We calculated minimum direct gap and electron affinity for 7 films that contain oxygen with PBE, using SIESTA. The table gives the results. The underlying structures come from a prior relaxation with PBEsol.

| crystal | crystal structure | film | minimum direct gap (eV) | electron affinity (eV) |
|---|---|---|---|---|
| LaClO(100) | P4/nmm | 6.1 Å | 4.2 | 1.10 |
| Mg3ZnO4(110) | P4/mmm | 10.6 Å | 3.1 | 1.90 |
| La2ScAlO6(11-20) | R-3 | 11.1 Å | 3.9 | 1.99 |
| NaNbO3(10-11) | R-3 | 8.9 Å | 3.9 | 2.33 |
| MgTi2GeO6(0001) | – | 9 Å, Ge at the surface | 2.7 | 3.61 |
| SrMoSnO6(11-20) | P312 | 5.3 Å | 1.6 | 5.39 |
| GeSnO4(010) | P2_1/c | 9.8 Å | 1.1 | 6.40 |

Of the crystals listed, LaClO(100) has the largest minimum direct gap (4.2 eV) and GeSnO4(010) the smallest minimum direct gap (1.1 eV). A larger minimum direct gap generally goes with a smaller electron affinity in this set. An exception: the minimum direct gap of NaNbO3(10-11) is larger than that of Mg3ZnO4(110) (3.9 eV against 3.1 eV), whereas its electron affinity is larger (2.33 eV against 1.90 eV).